We start from a table of 16 point defects in crystals that contain copper. The columns give the change in volume per atom and distance to the site's neighbours, which were obtained from SevenNet-0 calculations run in SevenNet.

<table>
<tr><th>crystal</th><th>crystal structure</th><th>defect</th><th>change in volume (%)</th><th>mean distance to neighbours (Å)</th></tr>
<tr><td>ZrAlCu</td><td>Imma</td><td>8.33% Hf</td><td>−0.186</td><td>3.0602</td></tr>
<tr><td>Al8Cu3Ir</td><td>C222</td><td>3.12% Zn</td><td>0.064</td><td>2.9852</td></tr>
<tr><td>Al3Cu4Ag3</td><td>P3m1</td><td>6.25% Pt</td><td>0.544</td><td>2.7744</td></tr>
<tr><td>Al2Cu3Pt5</td><td>C2/m</td><td>Au-doped, cell of 30 atoms</td><td>0.682</td><td>2.7621</td></tr>
<tr><td>NbCuWMo</td><td>F-43m</td><td>Co-doped, cell of 32 atoms</td><td>−0.346</td><td>2.7015</td></tr>
<tr><td>Al2Fe3Cu3</td><td>R-3m</td><td>16.7% Co</td><td>−0.640</td><td>2.6720</td></tr>
<tr><td>AlCu</td><td>P-1</td><td>10% Ag</td><td>3.061</td><td>2.6597</td></tr>
<tr><td>Ca3Cu8</td><td>Im-3m</td><td>3.12% Cd</td><td>1.883</td><td>2.6367</td></tr>
<tr><td>Cu</td><td>P6_3/mmc</td><td>25% Zn</td><td>5.069</td><td>2.6179</td></tr>
<tr><td>Zn2NiCu</td><td>Pmmm</td><td>Fe-doped, −2.4% biaxial strain in the (010) plane, cell of 32 atoms</td><td>0.297</td><td>2.5880</td></tr>
<tr><td>InCu3O2</td><td>R-3m</td><td>Hg-doped, cell of 24 atoms</td><td>0.676</td><td>2.5534</td></tr>
<tr><td>AlNi6Cu</td><td>P4/mmm</td><td>Zn-doped, cell of 32 atoms</td><td>0.490</td><td>2.5189</td></tr>
<tr><td>CrCuS2</td><td>R3m</td><td>Al-doped, cell of 28 atoms</td><td>0.502</td><td>2.4849</td></tr>
<tr><td>AlInCu2O4</td><td>R-3m</td><td>Cd-doped, cell of 32 atoms</td><td>−0.016</td><td>2.2452</td></tr>
<tr><td>SrLaCuO4</td><td>I4mm</td><td>5% N</td><td>0.318</td><td>2.1623</td></tr>
<tr><td>AlIn3Cu4O8</td><td>P2/m</td><td>12.5% Zn</td><td>0.345</td><td>1.8710</td></tr>
</table>

If we sort by distance to the site's neighbours, ZrAlCu with 8.33% Hf comes out on top with 3.0602 Å and AlIn3Cu4O8 with 12.5% Zn ends up last with 1.8710 Å. If we sort the crystals by distance to the site's neighbours, the change in volume per atom values come out in no recognisable order. Compare Al2Fe3Cu3 with 16.7% Co and AlCu with 10% Ag. Their distance to the site's neighbours is nearly the same (2.6720 Å and 2.6597 Å), but their change in volume per atom differs clearly: −0.640 % against 3.061 %.